### Table of distance to the site's neighbours, change in volume per atom and substitution energy for fluorine-doped crystals

Listed are 17 fluorine-doped crystals with their distance to the site's neighbours, change in volume per atom and substitution energy, as calculated by PBE in VASP.

```
crystal	crystal structure	defect	mean distance to neighbours (Å)	change in volume (%)	substitution energy (eV)
MgO	I4/mmm	F-doped, −1.2% biaxial strain in the (001) plane, cell of 32 atoms	2.22	2.433	2.8
ZrHfO4	P-4m2	F-doped, cell of 24 atoms	2.16	0.678	1.8
Y2O3	P-3m1	F-doped, +1% biaxial strain in the (0001) plane, cell of 30 atoms	2.70	0.082	1.4
TaW2N3	P-6m2	F-doped, cell of 24 atoms	2.38	2.757	1.3
W3MoN4	P-6m2	F-doped, cell of 24 atoms	2.39	2.413	0.9
ZrNbO4	P-4m2	F-doped, cell of 24 atoms	2.09	2.805	0.9
Zr3HfO8	I-42m	F-doped, cell of 24 atoms	2.23	0.834	0.8
Ta2AlMoN2	P4mm	F-doped, cell of 24 atoms	2.39	1.460	0.5
BaTi2PbO6	I4mm	F-doped, cell of 30 atoms	2.16	-6.025	-0.2
TiNbIr2O8	Cmmm	F-doped, cell of 24 atoms	2.13	1.132	-0.3
LiO2	Pnnm	F-doped, cell of 24 atoms	1.51	2.387	-0.3
TiIrO4	Pmmm	F-doped, cell of 24 atoms	2.10	0.798	-0.4
GaInCdO4	Imma	F-doped, cell of 28 atoms	2.34	1.850	-0.4
Cd2SnO4	Imma	F-doped, cell of 28 atoms	2.38	1.664	-1.0
ZnGaTlO4	R3m	F-doped, cell of 28 atoms	2.04	1.872	-1.1
TaNb2CN2	P3m1	F-doped, cell of 24 atoms	2.33	0.728	-1.3
PbO2	P4_2/mnm	F-doped, cell of 24 atoms	2.38	1.725	-2.3
```

At the ends of the range of the distance to the site's neighbours stand F-doped Y2O3 (2.70 Å) and F-doped LiO2 (1.51 Å). A clear connection between the substitution energy and the distance to the site's neighbours is not apparent in these data.

Only neutral defects are considered. Atoms are taken to be exchanged with the pure elements.